The table lists the density, volume per atom and density of states near the Fermi level of 12 crystals that contain calcium, calculated with PBE in VASP 6.6.1.

```
crystal,density (g/cm³),volume per atom (Å³),DOS within 0.2 eV of the Fermi level (states/eV per atom)
CaCo2P2 (I4/mmm),5.1,14.219,0.536
CaCuSnO4 (I4mm),5.6,12.115,0.113
CaCuTeO (Cmcm),5.5,18.675,0.240
Ca4InBi (P4mm),3.9,34.269,0.739
CaZrSi2Ge2 (Imm2),4.5,20.348,0.438
KCaNbWO6 (F-43m),5.9,12.752,0.243
CaTa2PbO6 (I-42m),8.9,13.183,0.346
CaAlCdSi2 (P3m1),3.5,22.653,0.389
Ca2Mg3Si (R-3m),2.0,24.927,0.669
CaLaAl2O6 (Fm-3m),5.0,10.839,0.498
CaAg (Cmcm),4.5,27.409,0.581
CaCuO2 (Cmcm),4.3,12.985,0.181
```

The density of states near the Fermi level and the volume per atom largely increase together: the larger the volume per atom, the higher the density of states near the Fermi level in most cases. Against this tendency, the density of states near the Fermi level of CaCuTeO (0.240 states/eV per atom) is lower than that of CaLaAl2O6 (0.498 states/eV per atom), even though the volume per atom of CaCuTeO (18.675 Å³) is larger than that of CaLaAl2O6 (10.839 Å³).

Another exception is given by CaAlCdSi2 and CaCo2P2. Although the volume per atom of CaAlCdSi2 is larger than that of CaCo2P2 (22.653 Å³ against 14.219 Å³), the density of states near the Fermi level of CaAlCdSi2 is lower (0.389 states/eV per atom against 0.536 states/eV per atom). When the table is divided into the 3 crystals that contain copper and the rest, mean values of the density of states near the Fermi level of 0.178 states/eV per atom and 0.493 states/eV per atom are found.